## Calculated Fermi velocity and mean nearest-neighbour distance of crystals that contain vanadium

Using Quantum ESPRESSO, I obtained the Fermi velocity and mean nearest-neighbour distance of 13 crystals that contain vanadium at the PBEsol level. These calculated values are listed in the table.

| crystal | structure | mean Fermi velocity (×10⁵ m/s) | mean nearest-neighbour distance (Å) |
|---|---|---|---|
| TaV | Cmmm | 4.09 | 2.672 |
| V3Pd | Cu3Au type | 2.76 | 2.672 |
| VRh3 | Cu3Au type | 4.85 | 2.656 |
| V2GeSn | Pmmm | 3.54 | 2.629 |
| VSe | rock salt | 2.06 | 2.598 |
| VNi2Sn | Heusler | 2.26 | 2.582 |
| TiVMnFe | P4mm | 3.60 | 2.470 |
| VSnH | P-6m2 | 2.66 | 2.167 |
| NbVN2 | P4/mmm | 4.88 | 2.122 |
| ZrVC | R3m | 3.08 | 2.112 |
| VWN2 | P-6m2 | 4.54 | 2.104 |
| LiVSO | R3m | 2.58 | 2.093 |
| VWCO | P3m1 | 1.89 | 1.928 |

The crystals VRh3 and NbVN2 have nearly the same Fermi velocity, 4.85 ×10⁵ m/s and 4.88 ×10⁵ m/s, yet their mean nearest-neighbour distances differ clearly, 2.656 Å against 2.122 Å. Across this set, the mean nearest-neighbour distance does not follow the Fermi velocity in any clear way.